# Densities of states near the Fermi level of crystals of space group P4/mmm

For this exercise we computed the densities of states near the Fermi level of 10 crystals of space group P4/mmm with WC, using FLEUR, and collected the results in the following table. The structures entering these calculations come from an earlier relaxation with PBEsol. Unlike the other columns, the mean atomic mass was not calculated but simply follows from the formula of each crystal.

| crystal | mean atomic mass (u) | DOS within 0.2 eV of the Fermi level (states/eV per atom) |
|---|---|---|
| CoPt | 127.01 | 1.09 |
| Ti4Au3Ir | 121.82 | 1.42 |
| Ti4Ag3Ir | 88.41 | 1.30 |
| Ti4Cu3Ir | 71.79 | 1.18 |
| HfWO4 | 71.05 | 0.70 |
| TiNbPb2O6 | 65.12 | 0.24 |
| HfTiN2 | 63.59 | 0.39 |
| CaNb2PbO6 | 52.91 | 0.33 |
| HfVCu2O4 | 52.56 | 0.34 |
| ZnAl7 | 31.78 | 0.38 |

On the whole, the mean atomic mass rises along with the density of states near the Fermi level: where the density of states near the Fermi level is higher, the mean atomic mass is usually higher too. Not every pair follows the trend. Compare ZnAl7 and TiNbPb2O6: the density of states near the Fermi level is 0.38 states/eV per atom for ZnAl7 and 0.24 states/eV per atom for TiNbPb2O6, while the mean atomic mass is 31.78 u and 65.12 u, so here the mean atomic mass is lower for the crystal whose density of states near the Fermi level is higher.